## Table of surface energy and mean nearest-neighbour distance for films that contain arsenic

The surface energy and mean nearest-neighbour distance in this table belong to 11 films that contain arsenic and result from calculations with PET-MAD-S 1.6 in UPET.

| crystal | crystal structure | film | surface energy (J/m²) | mean nearest-neighbour distance (Å) |
|---|---|---|---|---|
| NaLiAsPN4(100) | I-4 | 9.9 Å | 1.9 | 1.781 |
| FeAsS(001) | P2_1/c | 7.8 Å | 1.2 | 2.193 |
| BeGeAs2(11-20) | R3m | 7.7 Å | 0.9 | 2.276 |
| ZnGeAsP(11-20) | R3m | 7.8 Å | 0.8 | 2.314 |
| Al2SbAs(100) | P-4m2 | 14.8 Å | 0.7 | 2.532 |
| Al3Ga2As2P3(11-20) | R3m | 4.0 Å | 0.7 | 2.325 |
| BaCdAsF(100) | P4/nmm | 10.9 Å | 0.7 | 2.632 |
| Al2GaSb2As(010) | Imm2 | 19.1 Å | 0.7 | 2.533 |
| Al2GaIn2As5(010) | Cm | 8.4 Å | 0.7 | 2.473 |
| AlInSbAs(11-20) | P3m1 | 19.7 Å | 0.5 | 2.545 |
| In3SbAsP(010) | Cm | 4.4 Å | 0.5 | 2.572 |

In general, a larger mean nearest-neighbour distance goes with a lower surface energy in this table. BaCdAsF(100) and AlInSbAs(11-20) go against the tendency. The mean nearest-neighbour distance of BaCdAsF(100) is larger (2.632 Å, compared with 2.545 Å), and still its surface energy is higher: 0.7 J/m² compared with 0.5 J/m². The mean nearest-neighbour distance is largest for BaCdAsF(100), at 2.632 Å, and smallest for NaLiAsPN4(100), at 1.781 Å.